Computed density of states near the Fermi level, outward shift of the neighbours and maximum shift of a host atom across magnesium vacancies

Calculated values of density of states near the Fermi level, outward shift of the neighbours and maximum shift of a host atom are given for 7 magnesium vacancies. The calculations used PBEsol in VASP.

```
crystal     crystal structure                                      defect  DOS within 0.4 eV of the Fermi level (states/eV per atom)  mean outward shift of neighbours (Å)  max. shift of a host atom (Å)
Mg7Al                   P-6m2  Mg vacancy (site 3 of 3), cell of 47 atoms                                                        0.4                                -0.038                           0.04
MgScB4                   Pmmm                Mg vacancy, cell of 23 atoms                                                        0.2                                 0.006                           0.05
MgSi2B2                  Pnnm                Mg vacancy, cell of 29 atoms                                                        0.3                                -0.021                           0.15
LuMgGa3In3              P-4m2                Mg vacancy, cell of 31 atoms                                                        0.5                                -0.080                           0.22
Mg2Hg                    Pnma  Mg vacancy (site 1 of 2), cell of 23 atoms                                                        0.3                                -0.045                           0.22
LuMg6Sc                 P-6m2  Mg vacancy (site 2 of 2), cell of 23 atoms                                                        0.8                                -0.008                           0.24
LaMgNi4                 F-43m                Mg vacancy, cell of 23 atoms                                                        0.9                                 0.009                           0.34
```

Where the density of states near the Fermi level is higher, the maximum shift of a host atom is mostly larger too. The Mg vacancy in Mg7Al and the Mg vacancy in MgSi2B2 run against this: the Mg vacancy in Mg7Al has the higher density of states near the Fermi level (0.4 states/eV per atom against 0.3 states/eV per atom), yet its maximum shift of a host atom is smaller, 0.04 Å against 0.15 Å. The Mg vacancy in LaMgNi4 has the highest density of states near the Fermi level (0.9 states/eV per atom), while the Mg vacancy in MgScB4 has the lowest density of states near the Fermi level (0.2 states/eV per atom).